Using GPAW at the PBEsol level, we computed the volume per atom, formation energy and density of 14 crystals that contain bismuth. The table collects these results. Mind that the mean atomic mass was not calculated in the same sense as the other columns: it is fixed by the chemical formula.

```
crystal    structure  volume per atom (Å³)  formation energy (eV/atom)  density (g/cm³)  mean atomic mass (u)
InCdBiTe         R3m                 35.80                      -0.145             6.54                   141
SnBi2Te4       I-4m2                 34.01                      -0.121             7.30                   150
BiSb          P4/mmm                 31.18                       0.067             8.81                   165
Ga2BiSb         Pmm2                 30.11                      -0.044             6.48                   118
CaSn2BiAs       P3m1                 30.00                      -0.237             6.21                   112
Ga4BiSb3        Pmm2                 29.32                      -0.086             6.04                   107
LaAuBiSb        Pmm2                 26.13                      -0.748            10.59                   167
Na6BiN         P-6m2                 24.10                       0.071             3.11                    45
LiBiSe2         R-3m                 23.46                      -0.726             6.61                    93
CuBiS2           R3m                 22.55                      -0.130             6.20                    84
AgBi2S3Cl     P2_1/m                 22.54                      -0.466             6.92                    94
Pt8Bi2Te      P4/mmm                 18.05                      -0.039            17.61                   191
Cu2AgBi        F-43m                 17.33                       0.317            10.63                   111
KNb2BiO6       I-42m                 12.74                      -2.209             6.91                    53
```

We looked for a link between the mean atomic mass and the formation energy in this table and found none that is clear. No crystal in the table exceeds Cu2AgBi in formation energy (0.317 eV/atom), and none falls below KNb2BiO6 (-2.209 eV/atom).